**Elastic constant C12, volume per atom and minimum optical phonon frequency of crystals that contain oxygen**

The table below covers 9 crystals that contain oxygen. The elastic constant C12, volume per atom and minimum optical phonon frequency in it were calculated with MACE-MPA-0, using MACE.

| crystal | C12 (GPa) | volume per atom (Å³) | min. optical phonon at Γ (cm⁻¹) |
|---|---|---|---|
| BaZrO2 (R3m) | 79.24 | 19.9 | 66 |
| InCuO (P4_322) | 47.24 | 17.6 | 21 |
| GaInCu2O4 (P-3m1) | 83.62 | 12.9 | 45 |
| BaCdSn2O6 (R3) | 91.68 | 15.0 | 98 |
| Sc6Al2O (Fm-3m) | 51.77 | 19.3 | 74 |
| Ga2CO (R3m) | 90.22 | 12.6 | 102 |
| La3MgO (Pm-3m) | 37.10 | 26.5 | 48 |
| NaHgAs3O6 (R3) | 20.48 | 19.0 | 38 |
| LaGa2BiO6 (P-3m1) | 103.64 | 14.2 | 62 |

A crystal with a higher elastic constant C12 here usually has a smaller volume per atom, though it isn't a strict rule. Not every crystal fits, though. BaZrO2 has an elastic constant C12 of 79.24 GPa against 47.24 GPa for InCuO, but its volume per atom, at 19.9 Å³, is larger than the 17.6 Å³ of InCuO. The elastic constant C12 spans from 20.48 GPa for NaHgAs3O6 up to 103.64 GPa for LaGa2BiO6.